**Point defects in crystals that contain arsenic and their calculated outward shift of the neighbours and maximum shift of a host atom**

We consider 12 point defects in crystals that contain arsenic. Their outward shift of the neighbours and maximum shift of a host atom were calculated at the MACE-MPA-0+D3(BJ) level with MACE and are listed in the table.

| crystal | crystal structure | defect | mean outward shift of neighbours (Å) | max. shift of a host atom (Å) |
|---|---|---|---|---|
| Sr3As2O8 | R-3m | O vacancy (3-fold site), cell of 51 atoms | -0.205 | 0.353 |
| In3SbAs2 | P3m1 | In-on-Sb antisite, cell of 24 atoms | -0.043 | 0.102 |
| B6As | R-3m | As-on-B antisite (next to 6 B), cell of 56 atoms | 0.157 | 0.237 |
| Al2Ga4AsP5 | Pmm2 | Ga-on-P antisite (site 2 of 5), cell of 48 atoms | 0.044 | 0.074 |
| Al4SbAs2P | Pmm2 | Sb vacancy, cell of 31 atoms | -0.486 | 0.654 |
| Al3Ga2InAs6 | Pm | As vacancy (site 3 of 6), cell of 23 atoms | -0.334 | 0.957 |
| Al2GaAs3 | P3m1 | Al vacancy (site 1 of 2), cell of 23 atoms | -0.280 | 0.289 |
| Al4In4Sb5As3 | R3m | In-on-Sb antisite (site 3 of 5), cell of 48 atoms | 0.003 | 0.026 |
| AlInAs2 | P-4m2 | As vacancy, +2.4% biaxial strain in the (001) plane, cell of 31 atoms | -0.438 | 0.689 |
| Ga5SbAs4 | R3m | Ga vacancy (site 1 of 5), cell of 29 atoms | -0.258 | 0.391 |
| Ga2InAs3 | P3m1 | Ga-on-As antisite (site 3 of 6), cell of 36 atoms | -0.014 | 0.038 |
| Al3Ga4As7 | C2 | Al vacancy (site 1 of 2), cell of 27 atoms | -0.281 | 0.294 |

- Of all entries, the As vacancy in Al3Ga2InAs6 shows the largest maximum shift of a host atom and the In-on-Sb antisite in Al4In4Sb5As3 the smallest, at 0.957 Å and 0.026 Å respectively.
- In general, the outward shift of the neighbours is smaller where the maximum shift of a host atom is larger, with some exceptions.
- The As-on-B antisite in B6As runs against this trend. Its maximum shift of a host atom is larger than that of the Ga-on-As antisite in Ga2InAs3 (0.237 Å against 0.038 Å), yet its outward shift of the neighbours is larger (0.157 Å against -0.014 Å).